**A comparison of mean nearest-neighbour distance and band gap among crystals of three elements**

The table below lists the mean nearest-neighbour distance and band gap of 8 crystals of three elements, all calculated with r2SCAN in VASP.

| crystal | structure | mean nearest-neighbour distance (Å) | band gap (eV) |
|---|---|---|---|
| Y3Ga4N7 | C2/m | 2.111 | 2.0 |
| CrBO3 | R-3c | 1.503 | 2.3 |
| Ga2SbP | P4/mmm | 2.722 | 0.0 |
| ZnCd5O6 | P-6m2 | 2.197 | 0.0 |
| VCoSi | half-Heusler | 2.331 | 0.8 |
| B4As3P | P-43m | 2.018 | 1.4 |
| Hf2Ta3C5 | I4/mmm | 2.235 | 0.0 |
| ZrNb5N6 | Cmmm | 2.188 | 0.0 |

The band gap and the mean nearest-neighbour distance broadly move in opposite directions. Where the band gap is larger, the mean nearest-neighbour distance is usually smaller. The trend does not hold for every pair. For VCoSi the band gap is 0.8 eV, larger than the 0.0 eV of ZrNb5N6, but the mean nearest-neighbour distance of VCoSi is 2.331 Å, which is larger than the 2.188 Å found for ZrNb5N6.